Computed values of formation energy and mean nearest-neighbour distance for crystals of space group P3m1

VASP calculations with rev-vdW-DF2 provided the formation energy and mean nearest-neighbour distance of the 14 crystals of space group P3m1 in the table.

| crystal | formation energy (eV/atom) | mean nearest-neighbour distance (Å) |
|---|---|---|
| NbW3Te3Se5 | -0.415 | 2.6271 |
| Ga2BSbN2 | -0.060 | 1.9445 |
| PtGeSb2Te5 | -0.100 | 2.9077 |
| VMo3Te7S | -0.335 | 2.6731 |
| Ti2Mo2Te7Se | -0.479 | 2.7202 |
| AlGa4InN6 | -0.616 | 1.9573 |
| NbW3SeS7 | -0.965 | 2.4419 |
| Sc2TeSe | -1.267 | 2.7788 |
| TiTaTe3Se | -0.565 | 2.7248 |
| HgPbTe2 | -0.057 | 2.9200 |
| Sb4IN | 0.229 | 2.7904 |
| Hf2Ge2SnC | 0.179 | 2.4253 |
| Pt3WSe7S | -0.333 | 2.5180 |
| MoSnPbC | 0.781 | 2.3444 |

The largest and smallest values of the mean nearest-neighbour distance are those of HgPbTe2 (2.9200 Å) and Ga2BSbN2 (1.9445 Å). The values show no systematic dependence of the mean nearest-neighbour distance on the formation energy.